### Calculated density, volume per atom and band gap of crystals that contain zinc

The table lists the density, volume per atom and band gap of 8 crystals that contain zinc. We calculate all values with vdW-DF3-opt2 in Quantum ESPRESSO.

| crystal | structure | density (g/cm³) | volume per atom (Å³) | band gap (eV) |
|---|---|---|---|---|
| Zn2CdS3 | Imm2 | 4.417 | 21.3 | 1.456 |
| ZnSn3O4 | Amm2 | 5.684 | 17.7 | 0.848 |
| ZnMoO4 | I4_1/a | 5.553 | 11.2 | 1.559 |
| Zn4SeS3 | P-43m | 4.458 | 20.3 | 1.666 |
| Zn2AlAgSe4 | I-42m | 5.138 | 23.5 | 1.048 |
| Zn4Se3S | P-43m | 5.014 | 22.0 | 1.248 |
| ZnO | rock salt | 6.833 | 9.9 | 0.809 |
| MgZnGaAgS4 | I-4 | 3.857 | 21.3 | 1.708 |

Of all entries, ZnO shows the highest density, at 6.833 g/cm³, while MgZnGaAgS4 shows the lowest density, at 3.857 g/cm³. The band gap and the density run in opposite directions: where the band gap is larger, the density is usually lower. One exception is ZnMoO4: its band gap is larger than that of Zn4Se3S (1.559 eV against 1.248 eV), yet its density is higher (5.553 g/cm³ against 5.014 g/cm³). The 3 crystals that contain oxygen have a mean density of 6.023 g/cm³, and the remaining ones a mean density of 4.577 g/cm³.